Results for crystals of space group P-4m2: mean nearest-neighbour distance, density and maximum atomic spin moment

We calculated the mean nearest-neighbour distance, density and maximum atomic spin moment of 13 crystals of space group P-4m2 with r2SCAN in the unnamed plane-wave code and give the results in the table. Unlike the other columns, the mean atomic mass comes from the formula, not from the calculations.

| crystal | mean nearest-neighbour distance (Å) | density (g/cm³) | max. spin moment of an atom (μB) | mean atomic mass (u) |
|---|---|---|---|---|
| LaGdPt2Bi2 | 2.950 | 11.4 | 7.05 | 184 |
| Gd2MnCoPb2 | 2.894 | 9.7 | 7.07 | 140 |
| MnCdTe2 | 2.773 | 5.2 | 4.57 | 106 |
| V2AgSb3 | 2.794 | 8.0 | 1.32 | 96 |
| TiAl2GaSb4 | 2.681 | 4.5 | 0.91 | 82 |
| Fe3Cu3Sb2 | 2.687 | 8.6 | 3.00 | 75 |
| Gd2O3 | 2.302 | 7.4 | 6.84 | 72 |
| MnTlCuN2 | 2.169 | 7.1 | 3.03 | 70 |
| MgMnSe2 | 2.546 | 3.8 | 4.28 | 59 |
| TiTaO4 | 1.971 | 7.9 | 0.63 | 49 |
| ZnCuO2 | 1.957 | 5.8 | 0.62 | 40 |
| TiNbO4 | 1.957 | 5.5 | 0.42 | 34 |
| VSiC2 | 1.916 | 3.9 | 0.76 | 26 |

No crystal here has a maximum atomic spin moment above that of Gd2MnCoPb2, which is 7.07 μB, and none has one below that of TiNbO4, which is 0.42 μB. As a tendency, the crystals with the higher mean atomic masses are also those with the larger maximum atomic spin moments, with some exceptions. Compare TiAl2GaSb4 and MgMnSe2: the mean atomic mass is 82 u for TiAl2GaSb4 and 59 u for MgMnSe2, while the maximum atomic spin moment is 0.91 μB and 4.28 μB. So here the higher mean atomic mass goes with the smaller maximum atomic spin moment. The tendency also breaks for V2AgSb3 and Gd2O3. The mean atomic mass is higher for V2AgSb3 (96 u) than for Gd2O3 (72 u), yet the maximum atomic spin moment is smaller for V2AgSb3 (1.32 μB) than for Gd2O3 (6.84 μB).